# Calculated minimum optical phonon frequency and bulk modulus of crystals that contain nickel

The minimum optical phonon frequency and bulk modulus given here for 7 crystals that contain nickel were calculated, with MACE-MPA-0 as the method and MACE 0.3.16 as the code.

| crystal | min. optical phonon at Γ (cm⁻¹) | bulk modulus (GPa) |
|---|---|---|
| MnFe2Ni5 (Cmmm) | 127 | 181 |
| CoNiRu2Si4 (Pm) | 117 | 182 |
| Fe4CoNi (Amm2) | 104 | 195 |
| Ni3PdPt4Si8 (Pm) | 58 | 163 |
| Ni6Pb2B (P-62m) | 52 | 99 |
| Al2CoNi (P3m1) | 39 | 144 |
| Ni3Au3Sn2 (Pmm2) | 22 | 106 |

In most cases, the crystal with the higher minimum optical phonon frequency also has the higher bulk modulus. Against the tendency, the bulk modulus of MnFe2Ni5 is lower than that of Fe4CoNi (181 GPa against 195 GPa), even though MnFe2Ni5 has the higher minimum optical phonon frequency (127 cm⁻¹ against 104 cm⁻¹). At the top of the range in minimum optical phonon frequency sits MnFe2Ni5 with 127 cm⁻¹, and at the bottom Ni3Au3Sn2 with 22 cm⁻¹.